**Data set of ionisation energy, mean nearest-neighbour distance, surface energy and minimum direct gap for films with (100) faces that contain oxygen**

Each row of the table is one of 8 films with (100) faces that contain oxygen, and the columns give the ionisation energy, mean nearest-neighbour distance, surface energy and minimum direct gap. All values come from calculations with HSE06, run in the unnamed plane-wave code.

```
crystal,crystal structure,film,ionisation energy (eV),mean nearest-neighbour distance (Å),surface energy (J/m²),minimum direct gap (eV)
SiO2(100),rutile,8.4 Å,10.0,1.7233,1.186,6.807
ScZrTaO6(100),P4_2nm,9.6 Å,8.8,1.9508,1.159,5.215
Sr2TiO4(100),I4/mmm,5.8 Å,4.6,2.0844,1.140,3.551
Ba2ZrO4(100),I4/mmm,4.2 Å,4.7,2.1808,0.702,3.863
LaBiTeO2(100),I4mm,8.1 Å,4.2,2.3704,0.690,2.074
Sr3SiO(100),Pnma,3.5 Å,2.7,2.5685,0.677,0.443
Ba2Cu2O3(100),C2/m,6.5 Å,4.3,1.9748,0.511,3.250
BiVO4(100),I4_1/amd,7.3 Å,8.2,1.7775,0.261,4.468
```

SiO2(100) has the highest ionisation energy in this set, 10.0 eV, while Sr3SiO(100) has the lowest, 2.7 eV. The order of the crystals by ionisation energy is the same as their order by minimum direct gap, for every crystal in the table.